**Crystals that contain silicon: formation energy and elastic constant C13**

Below are PBE results for 8 crystals that contain silicon. The calculations were run in SIESTA 5.4.2 and give the formation energy and elastic constant C13 of each crystal.

| crystal | formation energy (eV/atom) | C13 (GPa) |
|---|---|---|
| WSiGe (I4mm) | -0.0752 | 89.01 |
| Si3N4 (P6_3/m) | -1.1713 | 94.45 |
| Ni4Si3Ge (R3) | -0.3094 | 124.35 |
| HgRu2Si (P4/mmm) | -0.2199 | 140.53 |
| Co3PtSi4 (R3) | -0.4994 | 155.69 |
| ZnSiSb2 (R3m) | 0.1519 | 24.60 |
| Mg4SiGe (P4/mmm) | -0.2034 | 22.98 |
| TiMoSi2 (P-6m2) | -0.3637 | 141.93 |

Of all crystals listed, Co3PtSi4 has the highest elastic constant C13 (155.69 GPa). Mg4SiGe has the lowest elastic constant C13 (22.98 GPa). There is an inverse tendency between formation energy and elastic constant C13. Crystals with a higher formation energy mostly show a lower elastic constant C13. The trend does not hold for HgRu2Si and Si3N4. HgRu2Si has a higher formation energy than Si3N4 (-0.2199 eV/atom and -1.1713 eV/atom). Its elastic constant C13 of 140.53 GPa is still higher than the 94.45 GPa of Si3N4.